For 13 crystals of space group C2/m, the table gives the net spin moment per atom, formation energy and volume per atom that VASP 6.6.1 yields at the PBEsol level.

```
crystal       net moment per atom (μB)  formation energy (eV/atom)  volume per atom (Å³)
Ti4Cr3N7                          0.41                     -1.3650                  8.93
Cu2As2O7                          0.16                     -0.9553                 12.45
Zr5VN6                            0.12                     -1.7930                 11.39
Fe2Ni3                            1.40                     -0.0280                 10.72
Fe2Co3                            1.93                      0.0487                 10.73
FeCo6Pt7                          1.17                     -0.0958                 12.99
ZrMnAu                            0.96                     -0.1328                 17.16
CrAs4H12ICl2                      0.15                     -0.1194                 19.11
SrZrFe4Ge4                        0.70                     -0.3401                 15.96
Li3TiAl2O6                        0.08                     -2.7239                  8.50
LiFeO2                            0.00                     -1.6006                  8.48
Fe4Ni3Pt                          1.59                     -0.0891                 11.49
NiPd                              0.52                      0.0362                 12.60
```

A larger net spin moment per atom tends to go with a higher formation energy in this set. An exception is FeCo6Pt7, whose net spin moment per atom of 1.17 μB is larger than that of NiPd (0.52 μB), while its formation energy, -0.0958 eV/atom, is lower than that of NiPd, 0.0362 eV/atom. The mean formation energy reaches -1.7599 eV/atom among the 3 crystals that contain oxygen and -0.3878 eV/atom among the rest. Of all entries, Fe2Co3 has the highest formation energy, at 0.0487 eV/atom, and Li3TiAl2O6 has the lowest, at -2.7239 eV/atom.